## Density of states near the Fermi level, surface energy and work function of films with (001) faces that contain ruthenium

For this table I ran VASP with PBE on 11 films with (001) faces that contain ruthenium and took their density of states near the Fermi level, surface energy and work function from the output.

```
crystal,crystal structure,film,DOS within 0.2 eV of the Fermi level (states/eV per atom),surface energy (J/m²),work function (eV)
TiRuSi(001),Pnma,3.6 Å,1.0,2.3,3.910
PtRu2(001),Immm,12.4 Å,1.5,3.2,4.315
NiRuSiGe(001),P2_1/m,12.9 Å,0.4,1.4,4.493
RuO2(001),rutile,4.7 Å,0.7,2.0,4.494
Fe2Ru(001),Fmmm,18.7 Å,1.2,2.5,4.619
NiPd2RuGe2(001),P-4m2,19.5 Å,0.9,1.1,4.632
RhRu(001),C2/m,9.2 Å,1.6,2.6,4.651
Ru(001),fcc,3.8 Å,1.9,2.9,4.736
Ni2RuSi6(001),Immm,17.5 Å,0.4,1.6,4.937
Co5Ru(001),P2/m,18.6 Å,1.3,2.2,4.957
IrRu2(001),C2/m,12.5 Å,1.1,3.1,5.040
```

As far as I can tell, knowing the work function of a crystal in this set tells you little about its density of states near the Fermi level. I find almost equal work functions for Ni2RuSi6(001) and Co5Ru(001), 4.937 eV and 4.957 eV, yet the density of states near the Fermi level is 0.4 states/eV per atom for one and 1.3 states/eV per atom for the other.